## Density, Fermi velocity and density of states near the Fermi level for crystals that contain nickel

Listed here are 12 crystals that contain nickel with their density, Fermi velocity and density of states near the Fermi level. All values were calculated with SCAN in VASP 6.6.1.

| crystal | density (g/cm³) | mean Fermi velocity (×10⁵ m/s) | DOS within 0.2 eV of the Fermi level (states/eV per atom) |
|---|---|---|---|
| AlGaNi2 (Heusler) | 7.651 | 7.3 | 0.4 |
| Al2NiRh (Heusler) | 7.232 | 5.1 | 0.6 |
| NiIr (R-3m) | 17.192 | 4.3 | 1.2 |
| NiRuSi2 (P4/mmm) | 7.789 | 5.3 | 0.3 |
| ZrInNi2 (Heusler) | 8.842 | 3.5 | 0.7 |
| ScNi (CsCl type) | 5.564 | 6.1 | 0.6 |
| NiCuRu (Imm2) | 10.579 | 2.2 | 1.3 |
| NiSi2 (fluorite) | 4.908 | 6.7 | 0.3 |
| NiCuRh (I4mm) | 10.440 | 3.8 | 0.9 |
| LiNi2Sn (Heusler) | 7.815 | 5.3 | 0.6 |
| NiSn (NiAs type) | 8.774 | 7.3 | 0.5 |
| CoNiSi2 (P4/mmm) | 6.905 | 4.2 | 0.5 |

Of all entries, NiIr has the highest density (17.192 g/cm³) and NiSi2 the lowest (4.908 g/cm³). There is a tendency for the density of states near the Fermi level to be higher where the density is higher. For NiRuSi2 and ScNi, the tendency is reversed. Although NiRuSi2 has the higher density (7.789 g/cm³ against 5.564 g/cm³), its density of states near the Fermi level of 0.3 states/eV per atom is lower than that of ScNi, 0.6 states/eV per atom. NiSn and Al2NiRh also depart from the tendency. The density of NiSn is higher (8.774 g/cm³ versus 7.232 g/cm³), but its density of states near the Fermi level of 0.5 states/eV per atom is lower than the 0.6 states/eV per atom of Al2NiRh. Split by whether they contain silicon, the crystals give mean values of density of 6.534 g/cm³ for the 3 that do and 9.343 g/cm³ for those that do not.